# A computational survey of maximum shift of a host atom and defect formation energy in copper interstitials

This table lists 17 copper interstitials together with their maximum shift of a host atom and defect formation energy, each computed with PET-OMat-S as implemented in UPET.

| crystal | crystal structure | defect | max. shift of a host atom (Å) | defect formation energy (eV) |
|---|---|---|---|---|
| Mg3Sb2 | P-3m1 | Cu interstitial, −1.5% biaxial strain in the (0001) plane, cell of 46 atoms | 0.391 | 0.47 |
| TaAgS3 | Cmcm | Cu interstitial, cell of 31 atoms | 0.219 | 0.60 |
| PbTe | rock salt | Cu interstitial, cell of 33 atoms | 0.260 | 0.67 |
| SiSn5 | P-3m1 | Cu interstitial, cell of 37 atoms | 0.170 | 0.77 |
| AlP | zinc blende | Cu interstitial, cell of 55 atoms | 0.059 | 1.08 |
| Si7Sn | Cmm2 | Cu interstitial, cell of 25 atoms | 0.229 | 1.08 |
| InP | zinc blende | Cu interstitial, cell of 33 atoms | 0.073 | 1.12 |
| Al5InP6 | C222 | Cu interstitial, cell of 25 atoms | 0.070 | 1.26 |
| Ca2Pt3O8 | R-3m | Cu interstitial, cell of 27 atoms | 0.146 | 1.45 |
| SiGe3 | P-4m2 | Cu interstitial, cell of 33 atoms | 0.091 | 1.48 |
| Al4Ga2P3N3 | P3m1 | Cu interstitial, cell of 49 atoms | 0.347 | 1.60 |
| FeSe2 | Pnnm | Cu interstitial, cell of 25 atoms | 0.170 | 2.02 |
| ZrHfTi2O8 | P2 | Cu interstitial, cell of 37 atoms | 0.113 | 2.05 |
| SiC | Imm2 | Cu interstitial, cell of 31 atoms | 1.157 | 2.48 |
| Ge2PbC3 | P3m1 | Cu interstitial, cell of 25 atoms | 0.286 | 2.96 |
| ZnO | wurtzite | Cu interstitial, cell of 37 atoms | 1.109 | 3.25 |
| ZrHfO4 | P-4m2 | Cu interstitial, cell of 25 atoms | 0.094 | 5.05 |

Values of the defect formation energy range from 0.47 eV for the Cu interstitial in Mg3Sb2 to 5.05 eV for the Cu interstitial in ZrHfO4. For the crystals listed, knowledge of the maximum shift of a host atom gives little indication of the defect formation energy. Averaged over the 4 crystals that contain oxygen, the defect formation energy is 2.95 eV. For the other crystals the mean is 1.35 eV. Defect energies are given for neutral defects, taking the pure elements as the reservoirs for exchanged atoms.